The band gaps below are computed values. We got them with HSE06 in the unnamed code, for 7 crystals of space group P4/nmm. The structures weren't relaxed with the same method. That was done beforehand with PBE. The mean atomic mass is just the formula, worked out. No calculation needed.

```
crystal,mean atomic mass (u),band gap (eV)
FeAuSeO,86.95,0.000
ZrGeTe,97.15,0.000
GaInN2,53.14,1.452
ZrSO,46.43,1.630
YInN2,57.94,1.663
WO3,57.96,1.696
ScClO,32.13,5.795
```

Now compare the mean atomic mass with the band gap. A higher mean atomic mass mostly comes with a smaller band gap. But look at WO3 and GaInN2. WO3 has the higher mean atomic mass, 57.96 u against 53.14 u. Yet its band gap is larger: 1.696 eV against 1.452 eV.